Calculated density and mean nearest-neighbour distance for crystals of space group Fmm2

The table lists the density and mean nearest-neighbour distance of 13 crystals of space group Fmm2, as calculated with SevenNet-l3i5 in SevenNet 0.13.0. The mean atomic mass is not a calculated result but follows from the formula.

| crystal | density (g/cm³) | mean nearest-neighbour distance (Å) | mean atomic mass (u) |
|---|---|---|---|
| Al2In2AsP3 | 3.86 | 2.46 | 56.43 |
| W3SiGe5 | 11.53 | 2.68 | 104.75 |
| Al12Ni2Rh6IrRu3 | 8.06 | 2.57 | 64.75 |
| Si3CO8 | 1.98 | 1.51 | 18.69 |
| BaAg2GeSe2S2 | 5.14 | 2.52 | 80.97 |
| Al2Ga2PN3 | 4.25 | 1.98 | 33.30 |
| TaMo3As4 | 9.55 | 2.55 | 96.06 |
| FeCoNi2B2 | 7.95 | 2.13 | 42.30 |
| AlIn3As2P2 | 4.57 | 2.50 | 72.90 |
| Al2GaInSb2As2 | 4.64 | 2.58 | 78.98 |
| Si3Sn | 3.37 | 2.43 | 50.74 |
| Cs2Au2I3Br3 | 5.29 | 2.89 | 128.02 |
| Al2In2As3P | 4.36 | 2.49 | 67.42 |

The mean nearest-neighbour distance ranges from 1.51 Å for Si3CO8 to 2.89 Å for Cs2Au2I3Br3. The mean nearest-neighbour distance mostly increases along with the mean atomic mass. BaAg2GeSe2S2 does not follow this tendency. Compared with Al12Ni2Rh6IrRu3, it has the higher mean atomic mass (80.97 u against 64.75 u), but the smaller mean nearest-neighbour distance (2.52 Å against 2.57 Å). TaMo3As4 is also an exception. Although a higher mean atomic mass is recorded for TaMo3As4 than for Al2GaInSb2As2 (96.06 u vs. 78.98 u), a smaller mean nearest-neighbour distance is obtained for it (2.55 Å vs. 2.58 Å). Whether all of these crystals can be made is not shown by calculations of this kind. Some of them exist only on paper.